Table of calculated density of states near the Fermi level, change in volume per atom and distance to the site's neighbours: point defects in crystals that contain gallium

This table gives calculated values, not measured ones: the density of states near the Fermi level, change in volume per atom and distance to the site's neighbours of 13 point defects in crystals that contain gallium, obtained with PBEsol in VASP.

```
crystal    crystal structure                                              defect  DOS within 0.4 eV of the Fermi level (states/eV per atom)  change in volume (%)  mean distance to neighbours (Å)
TaGa3                 I4/mmm                          Ge-doped, cell of 36 atoms                                                      0.293                   0.3                             2.81
AlGa3PN3                P3m1                                            8.33% Si                                                      0.106                  -0.5                             1.84
Ti5Ga3              P6_3/mcm                                            8.33% Zn                                                      1.011                  -0.1                             2.76
Li3Ga2Ag3              P-6m2                          In-doped, cell of 24 atoms                                                      0.335                   2.1                             2.87
Ga2Cu                 P4/mmm                                            12.5% Al                                                      0.259                  -0.1                             2.66
Ga3SbAsP                P3m1                                              25% Te                                                      0.150                   1.2                             2.69
Ga4SbAs2P                R3m                                              25% Si                                                      0.127                  -1.0                             2.42
Ga3As2N                 P3m1                          Si-doped, cell of 24 atoms                                                      0.137                  -0.6                             2.34
Ga2SbAs                  R3m                          Se-doped, cell of 32 atoms                                                      0.136                  -0.3                             2.58
LaGa2                   Cmmm  12.5% Y, −2.4% biaxial strain in the (11-20) plane                                                      0.585                  -0.7                             3.22
GaRu                  P4/mmm   6.25% In, −1.5% biaxial strain in the (001) plane                                                      0.825                   1.0                             2.66
Li2GaIr                F-43m                          Si-doped, cell of 32 atoms                                                      0.300                  -0.8                             2.50
Ga5Sb3As2                R3m                                              20% Ge                                                      0.275                   2.3                             2.61
```

In general, the density of states near the Fermi level rises with the distance to the site's neighbours, although not in every case. The tendency does not hold between Ga3SbAsP with 25% Te and Si-doped Li2GaIr: the distance to the site's neighbours is 2.69 Å for Ga3SbAsP with 25% Te and 2.50 Å for Si-doped Li2GaIr, but the density of states near the Fermi level is 0.150 states/eV per atom for Ga3SbAsP with 25% Te and 0.300 states/eV per atom for Si-doped Li2GaIr, so Ga3SbAsP with 25% Te has the lower density of states near the Fermi level. Averaged over the 3 crystals that contain phosphorus, the distance to the site's neighbours is 2.32 Å, compared with 2.70 Å for the rest. LaGa2 with 12.5% Y has the largest distance to the site's neighbours in the table, at 3.22 Å, and AlGa3PN3 with 8.33% Si the smallest, at 1.84 Å.